### Distance to the site's neighbours and change in volume per atom for a set of point defects in crystals that contain tungsten

The following values of distance to the site's neighbours and change in volume per atom were computed for 11 point defects in crystals that contain tungsten. All calculations were performed with EAM in LAMMPS 22 Jul 2025.

```
crystal  crystal structure                      defect  mean distance to neighbours (Å)  change in volume (%)
WMo              CsCl type                    6.25% Pb                             2.87                 2.517
WMo2                  C2/m                    6.25% Pb                             2.85                 3.394
TaW                   Cmmm  Zr-doped, cell of 32 atoms                             2.84                 0.574
TaWMo2                P2/m                    12.5% Zr                             2.80                 0.540
TiW7                  P2/m  Zr-doped, cell of 32 atoms                             2.80                 0.439
W7Mo                  C2/m  Zr-doped, cell of 24 atoms                             2.78                 0.991
TaW3Mo2                 Cm                      25% Zr                             2.78                 0.653
W2Mo                I4/mmm  Ti-doped, cell of 27 atoms                             2.75                 0.333
WMo5                  P2/m                    16.7% Ta                             2.74                 0.224
W                      bcc  Re-doped, cell of 32 atoms                             2.72                -0.328
TaCo6W               P-6m2                    5.56% Ni                             2.58                -0.140
```

Crystals with a larger distance to the site's neighbours are generally found to have a larger change in volume per atom as well, although the trend is not followed in every case. Exceptions do occur. For Zr-doped TaW, a distance to the site's neighbours of 2.84 Å is found together with a change in volume per atom of 0.574 %, and for Zr-doped W7Mo, a distance to the site's neighbours of 2.78 Å together with a change in volume per atom of 0.991 %. Thus Zr-doped TaW has the larger distance to the site's neighbours, but its change in volume per atom is smaller.

Another case of this kind is found when TaWMo2 with 12.5% Zr is compared with TaW3Mo2 with 25% Zr. The larger distance to the site's neighbours belongs to TaWMo2 with 12.5% Zr (2.80 Å versus 2.78 Å), but a change in volume per atom of 0.540 % is obtained for it, which is smaller than the 0.653 % of TaW3Mo2 with 25% Zr. The largest distance to the site's neighbours in the table is found for WMo with 6.25% Pb, at 2.87 Å, and the smallest distance to the site's neighbours for TaCo6W with 5.56% Ni, at 2.58 Å. The crystals WMo2 with 6.25% Pb and Zr-doped TaW have nearly the same distance to the site's neighbours (2.85 Å and 2.84 Å), yet their values of change in volume per atom differ clearly: 3.394 % against 0.574 %.